This table holds calculated electron affinity, minimum direct gap and ionisation energy for 8 sheets that contain chlorine. The method is HSE06@PBE, and the program is GPAW 26.7.0. The geometries come from an earlier relaxation with rev-vdW-DF2.

\begin{tabular}{lrrrr}
\hline
crystal & form & electron affinity (eV) & minimum direct gap (eV) & ionisation energy (eV) \\
\hline
ZnCl2 & 3 layers & 3.089 & 5.8 & 8.844 \\
Ge2NCl & single layer & 4.297 & 1.7 & 5.730 \\
WCl2O2 & single layer & 5.673 & 3.4 & 8.998 \\
GeSnPCl & single layer & 4.262 & 1.8 & 5.813 \\
CdSnCl4 & single layer & 3.423 & 4.4 & 7.341 \\
CaCl2 & 2 layers & 1.766 & 7.3 & 9.010 \\
MgCl2 & 3 layers & 1.952 & 7.1 & 9.054 \\
PbCl2 & parallel, Cl over Cl & 4.045 & 4.4 & 8.057 \\
\hline
\end{tabular}

The largest electron affinity belongs to WCl2O2 (5.673 eV), the smallest to CaCl2 (1.766 eV). As electron affinity rises, minimum direct gap mostly falls. Compare WCl2O2 with Ge2NCl. With 5.673 eV, WCl2O2 has the larger electron affinity (against 4.297 eV), yet its minimum direct gap of 3.4 eV is larger than the 1.7 eV of Ge2NCl.